### Films that contain titanium: surface energy and mean nearest-neighbour distance

The table lists surface energy and mean nearest-neighbour distance for 9 films that contain titanium. All values were calculated at the PET-OMat-S level with UPET.

| crystal | crystal structure | film | surface energy (J/m²) | mean nearest-neighbour distance (Å) |
|---|---|---|---|---|
| TiGe2(010) | Fddd | 10.8 Å | 1.282 | 2.6271 |
| HfTiSi2Ge2(100) | C2 | 4.4 Å | 1.174 | 2.6152 |
| TiTaSiGe(100) | Pmn2_1 | 5.2 Å | 1.567 | 2.5317 |
| TiVSi2Ge2(100) | C2 | 8.3 Å | 1.510 | 2.5061 |
| TiAlNi2(110) | Heusler | 6.3 Å | 1.841 | 2.4701 |
| Hf3TiN2(010) | Amm2 | 3.7 Å | 2.197 | 2.1438 |
| Ti2SiC(100) | Pmn2_1 | 4.5 Å | 2.145 | 2.1240 |
| TiN(11-20) | WC type | 8.6 Å | 2.127 | 2.0487 |
| TiMoC(11-20) | P3m1 | 6.0 Å | 3.002 | 2.0383 |

A higher surface energy mostly goes with a smaller mean nearest-neighbour distance. Hf3TiN2(010) and TiN(11-20) do not follow this tendency. The surface energy of Hf3TiN2(010) is higher (2.197 J/m² vs. 2.127 J/m²), yet its mean nearest-neighbour distance is larger than that of TiN(11-20) (2.1438 Å vs. 2.0487 Å). Crystals that contain germanium (4 entries) have a mean surface energy of 1.383 J/m², the others one of 2.262 J/m².